For 9 crystals with the rutile structure, we calculated the density and volume per atom with PBE, using the unnamed plane-wave code, and gathered the results in the table. The average atomic mass comes from the chemical formula rather than from the calculations.

```
crystal,density (g/cm³),volume per atom (Å³),mean atomic mass (u)
BiCl2,4.93,31.42,93.29
Rb2Al,1.80,60.97,65.97
GaP2,3.13,23.26,43.89
BeRe2,15.84,13.33,127.14
HfO2,9.07,12.84,70.16
CsTl2,4.78,62.78,180.56
In2O,4.86,27.99,81.88
KSc2,1.94,36.84,43.00
GeBi2,8.15,33.33,163.53
```

Of all the crystals here, CsTl2 has the largest volume per atom (62.78 Å³) and HfO2 the smallest (12.84 Å³). Here density and volume per atom pull in opposite directions. Where the density is higher, the volume per atom is usually smaller. Not every crystal fits. GeBi2 has a density of 8.15 g/cm³ and GaP2 one of 3.13 g/cm³, so the density of GeBi2 is higher. Yet the volume per atom of GeBi2 is larger: 33.33 Å³ against 23.26 Å³. Even with a larger volume per atom, GeBi2 beats GaP2 in density. Its atoms weigh 163.53 u on average, against 43.89 u for GaP2, and since density is mean atomic mass divided by volume per atom, this is the whole story. Take CsTl2 and In2O. Their densities are almost equal, at 4.78 g/cm³ and 4.86 g/cm³, while their volumes per atom, at 62.78 Å³ and 27.99 Å³, are clearly different.

Expect slightly low densities here, since PBE usually gives volumes a little larger than measured.